Table of distance to the site's neighbours, substitution energy, change in volume per atom and density of states near the Fermi level for point defects in crystals that contain aluminium

The following table summarises distance to the site's neighbours, substitution energy, change in volume per atom and density of states near the Fermi level for 9 point defects in crystals that contain aluminium. The values were computed in VASP at the r2SCAN level.

\begin{tabular}{lrrrrrr}
\hline
crystal & crystal structure & defect & mean distance to neighbours (Å) & substitution energy (eV) & change in volume (\%) & DOS within 0.4 eV of the Fermi level (states/eV per atom) \\
\hline
Li8AlGa3Rh4 & P-43m & Cd-doped, cell of 32 atoms & 2.6820 & 1.111 & 2.03 & 0.3 \\
NbAlWC & P6\_3mc & Pb-doped, cell of 32 atoms & 2.9832 & 2.092 & 1.85 & 0.5 \\
Al & I4/mmm & Cd-doped, cell of 36 atoms & 2.8836 & 0.752 & 1.28 & 0.4 \\
Al3CoCuIr & P4mm & Ga-doped, cell of 24 atoms & 2.5897 & 0.872 & 0.19 & 0.2 \\
Nb6AlGa & Pm-3 & Zn-doped, cell of 32 atoms & 2.8979 & 0.917 & -0.06 & 1.2 \\
Ti4AlGeC2 & P-6m2 & As-doped, cell of 32 atoms & 2.8997 & -0.270 & -0.06 & 0.4 \\
YAl2 & cubic Laves & Ge-doped, cell of 24 atoms & 2.8131 & -0.081 & -0.49 & 0.4 \\
BaAl4 & I4/mmm & Si-doped, cell of 25 atoms & 2.6400 & 0.009 & -0.90 & 0.3 \\
ZrAl & WC type & V-doped, cell of 36 atoms & 2.9382 & 0.482 & -1.44 & 0.9 \\
\hline
\end{tabular}

Values of the substitution energy range from −0.270 eV for As-doped Ti4AlGeC2 to 2.092 eV for Pb-doped NbAlWC. A larger change in volume per atom mostly goes with a higher substitution energy. An exception is seen for As-doped Ti4AlGeC2 and V-doped ZrAl: As-doped Ti4AlGeC2 has the larger change in volume per atom of the two (−0.06 % against −1.44 %), yet its substitution energy is lower (−0.270 eV against 0.482 eV). Only neutral defects are considered. Atoms are taken to be exchanged with the pure elements.